Surface energy, minimum direct gap and electron affinity across films that contain phosphorus

Below, 16 films that contain phosphorus are compared by their surface energy, minimum direct gap and electron affinity. Every entry is a calculated result, obtained with PBE in Quantum ESPRESSO.

| crystal | crystal structure | film | surface energy (J/m²) | minimum direct gap (eV) | electron affinity (eV) |
|---|---|---|---|---|---|
| Al2GaAs2P(010) | Imm2 | 6.0 Å | 0.79 | 0.712 | 4.9 |
| Al3Ga2As2P3(11-20) | R3m | 7.9 Å | 0.73 | 1.540 | 4.2 |
| ZnGeP2(110) | I-42d | 7.8 Å | 0.73 | 1.091 | 4.6 |
| AlInP2(11-20) | R3m | 10.1 Å | 0.68 | 1.448 | 4.3 |
| GaAlP2(010) | Pmc2_1 | 13.4 Å | 0.63 | 1.634 | 4.1 |
| Al2AsP(11-20) | R3m | 4.0 Å | 0.62 | 2.214 | 3.7 |
| Al4InAs2P3(11-20) | R3m | 4.0 Å | 0.58 | 2.192 | 3.7 |
| GaInAsP(010) | Cm | 8.3 Å | 0.53 | 1.164 | 3.9 |
| Ga5SbP4(100) | Imm2 | 4.0 Å | 0.48 | 1.723 | 3.7 |
| GaIn2As2P(100) | Imm2 | 8.4 Å | 0.47 | 0.986 | 4.0 |
| Al2In3As4P(010) | Cm | 4.2 Å | 0.45 | 1.834 | 3.6 |
| Ga2SbP(100) | Pmn2_1 | 6.2 Å | 0.44 | 0.968 | 4.5 |
| In5SbAsP3(11-20) | R3m | 8.7 Å | 0.43 | 0.938 | 4.0 |
| In5As3P2(11-20) | R3m | 4.3 Å | 0.39 | 1.641 | 3.6 |
| AgPS3(110) | C2/m | 22.6 Å | 0.05 | 1.499 | 4.3 |
| AuPS4(100) | I-4 | 13.1 Å | -0.27 | 0.556 | 5.2 |

The minimum direct gap ranges from 0.556 eV for AuPS4(100) to 2.214 eV for Al2AsP(11-20). Crystals with a larger electron affinity tend to have a smaller minimum direct gap. The tendency does not hold for AlInP2(11-20) and In5SbAsP3(11-20). Of the two, AlInP2(11-20) has the larger electron affinity, at 4.3 eV compared with 4.0 eV. Its minimum direct gap, however, is larger: 1.448 eV compared with 0.938 eV.